Calculated values: elastic constant C33, mean nearest-neighbour distance and longitudinal speed of sound of crystals of four elements

All values below are calculated results, not measurements: elastic constant C33, mean nearest-neighbour distance and longitudinal speed of sound of 7 crystals of four elements, obtained with PET-MAD-S 1.6 using UPET.

```
crystal     structure  C33 (GPa)  mean nearest-neighbour distance (Å)  longitudinal speed of sound (km/s)
TaNb2V3N6         P-6      650.7                                1.967                               8.349
La2VMoN4        P-6m2      447.7                                2.245                               6.487
TaWSi2Ge2        P4mm      400.7                                2.664                               5.785
CuPtIrRu         P3m1      373.8                                2.632                               4.780
HfTa2CN2         P3m1      373.4                                2.208                               5.279
NbSi3Ge2C2       P3m1      266.8                                2.053                               6.356
TiZnCu2Se4      I-42m       82.8                                2.417                               4.177
```

Crystals with a higher longitudinal speed of sound tend to have a higher elastic constant C33 as well, though not without exceptions. NbSi3Ge2C2 goes against this: its longitudinal speed of sound is higher than that of CuPtIrRu (6.356 km/s against 4.780 km/s), yet its elastic constant C33 is lower (266.8 GPa against 373.8 GPa).